Crystals of three elements compared by minimum direct gap and effective electron mass

Here are 9 crystals of three elements with their minimum direct gap and effective electron mass. The values come from LDA calculations run in GPAW 26.7.0. The crystal structures were relaxed beforehand with a different method, PBE+D3(BJ).

| crystal | structure | minimum direct gap (eV) | electron mass (mₑ) |
|---|---|---|---|
| CdSn3O4 | P4mm | 1.153 | 0.93 |
| SiPCl | Ima2 | 1.503 | 0.68 |
| WMoO4 | P-6m2 | 1.251 | 0.65 |
| CaCdF4 | P4/nmm | 2.659 | 0.61 |
| ZnSn3O4 | P4mm | 1.621 | 0.52 |
| MgZnCl4 | C2/m | 4.217 | 0.43 |
| In2SbI | P6_3mc | 0.835 | 0.38 |
| LuAlO3 | P3m1 | 2.647 | 0.36 |
| Sn5SeS9 | Cm | 1.026 | 0.36 |

At the top end for minimum direct gap is MgZnCl4 with 4.217 eV. At the bottom is In2SbI with 0.835 eV. Comparing the minimum direct gap with the effective electron mass across the table, there is no clear pattern. With 2.659 eV and 2.647 eV, CaCdF4 and LuAlO3 are almost level in minimum direct gap. Their effective electron mass is another matter: 0.61 mₑ against 0.36 mₑ.